Calculated density of states near the Fermi level and volume per atom of crystals that contain aluminium

This brief covers 17 crystals that contain aluminium. Their density of states near the Fermi level and volume per atom, as listed in the table, were calculated with PBEsol in VASP.

| crystal | DOS within 0.2 eV of the Fermi level (states/eV per atom) | volume per atom (Å³) |
|---|---|---|
| Zr2HfAlN4 (I-4m2) | 0.20 | 11.036 |
| TaAl2 (P6_422) | 0.67 | 16.488 |
| Al2Ni (P2_1/m) | 0.45 | 13.326 |
| Al5Cu (Amm2) | 0.40 | 15.301 |
| ZnAl2 (CdI2 type) | 0.35 | 15.616 |
| Al5Ni2 (I4/mmm) | 0.33 | 13.704 |
| AlIn2BSbAs3 (Cm) | 0.11 | 24.284 |
| Li3Al2Bi2 (C2/m) | 0.22 | 22.732 |
| Al4CoNi3 (R-3m) | 0.49 | 11.628 |
| AlB4P5 (R3m) | 0.12 | 13.028 |
| TaAl4W (Cmmm) | 0.82 | 15.587 |
| Al2InSbP2 (P3m1) | 0.16 | 24.807 |
| Al5Ag2 (R-3m) | 0.35 | 16.254 |
| InAlSb2 (C222) | 0.37 | 24.856 |
| LuTiAl2O6 (P4/mmm) | 0.29 | 9.529 |
| AlIn3AsN3 (P3m1) | 0.17 | 16.622 |
| NaAlGe (P4/nmm) | 0.15 | 21.055 |

Comparing volume per atom with density of states near the Fermi level across the table reveals no clear trend. TaAl2 and AlIn3AsN3 have nearly the same volume per atom (16.488 Å³ and 16.622 Å³) but clearly different values of density of states near the Fermi level (0.67 states/eV per atom and 0.17 states/eV per atom). In terms of density of states near the Fermi level, TaAl4W (0.82 states/eV per atom) and AlIn2BSbAs3 (0.11 states/eV per atom) mark the two ends of the range.